Project table of crystals of space group Cmmm with minimum optical phonon frequency, mean nearest-neighbour distance, density and maximum zone-centre phonon frequency without LO shift

This table holds the minimum optical phonon frequency, mean nearest-neighbour distance, density and maximum zone-centre phonon frequency without LO shift for 16 crystals of space group Cmmm. None of it is measured: the numbers were computed with PET-MAD-S 1.6, using UPET.

| crystal | min. optical phonon at Γ (cm⁻¹) | mean nearest-neighbour distance (Å) | density (g/cm³) | max. phonon at Γ, no LO shift (cm⁻¹) |
|---|---|---|---|---|
| CrMoO6 | -595.70 | 1.819 | 3.69 | 939.9 |
| Cr2MoO9 | -569.08 | 1.809 | 3.56 | 843.4 |
| NaAsF4 | -315.82 | 2.073 | 3.42 | 460.0 |
| SrMgC4 | -153.94 | 1.650 | 2.62 | 1962.2 |
| VGaS4 | -127.03 | 2.323 | 3.65 | 404.6 |
| ZrHf2NbN4 | -97.12 | 2.259 | 10.72 | 515.2 |
| La3Pb7 | 25.51 | 3.356 | 10.02 | 106.9 |
| RbNa3F4 | 57.89 | 2.377 | 3.22 | 333.8 |
| AlIn3N4 | 65.53 | 2.194 | 7.68 | 645.5 |
| Nb4CN3 | 79.71 | 2.167 | 8.04 | 718.2 |
| AlRe2B2 | 92.35 | 2.107 | 13.31 | 776.5 |
| InWO4 | 101.77 | 1.976 | 8.43 | 867.4 |
| Nb2V2CN3 | 131.55 | 2.110 | 7.12 | 768.9 |
| TiTaAl6 | 136.33 | 2.702 | 5.20 | 373.1 |
| GeSnO4 | 136.88 | 1.922 | 6.61 | 802.9 |
| TiRe | 200.66 | 2.647 | 12.78 | 262.1 |

Crystals with a higher maximum zone-centre phonon frequency without LO shift tend to have a smaller mean nearest-neighbour distance, though this is a tendency and not a strict rule. An exception to watch for is Nb4CN3. Its maximum zone-centre phonon frequency without LO shift of 718.2 cm⁻¹ is above the 460.0 cm⁻¹ of NaAsF4, and still its mean nearest-neighbour distance (2.167 Å) is larger than that of NaAsF4 (2.073 Å). Phonon frequencies below zero in this table are imaginary frequencies. They mean the structure is not stable in this form, so do not treat it as a finished result.